Here you find 9 point defects in crystals that contain tantalum with their maximum shift of a host atom and defect formation energy, all calculated with PBE+D3(BJ) using VASP 6.6.1.

| crystal | crystal structure | defect | max. shift of a host atom (Å) | defect formation energy (eV) |
|---|---|---|---|---|
| TaSeS | P3m1 | Se vacancy (site 1 of 4), cell of 35 atoms | 0.6 | 2.88 |
| TaMoSe2S2 | R3m | Ta-on-Mo antisite, cell of 24 atoms | 0.0 | -0.54 |
| TaWSe2S2 | P-6m2 | W-on-Ta antisite, cell of 24 atoms | 0.1 | 0.56 |
| Ta2Mo2SeS7 | P3m1 | Mo vacancy (site 1 of 2), cell of 35 atoms | 0.3 | 6.24 |
| TaNbTe2Se2 | P-6m2 | Te vacancy, cell of 23 atoms | 0.3 | 2.17 |
| TaMoSe4 | P-6m2 | Mo-on-Ta antisite, cell of 24 atoms | 0.0 | 0.32 |
| TaW3Se8 | Pmm2 | W vacancy (site 3 of 3), cell of 23 atoms | 0.1 | 3.56 |
| Ta2Se | P4/nmm | Se vacancy, cell of 23 atoms | 0.1 | 1.42 |
| TaMo3Te3S5 | Pm | Ta-on-Te antisite (site 1 of 3), cell of 24 atoms | 0.3 | 2.30 |

Of all entries, the Mo vacancy in Ta2Mo2SeS7 has the highest defect formation energy, at 6.24 eV, and the Ta-on-Mo antisite in TaMoSe2S2 the lowest, at -0.54 eV. As a rule, where the maximum shift of a host atom is larger, the defect formation energy is higher too. Among the exceptions I count the Te vacancy in TaNbTe2Se2 and the W vacancy in TaW3Se8. Here the crystal with the larger maximum shift of a host atom, the Te vacancy in TaNbTe2Se2 (0.3 Å against 0.1 Å), has the lower defect formation energy (2.17 eV against 3.56 eV). I treat the defects as neutral and take the pure elements as the source and sink for exchanged atoms.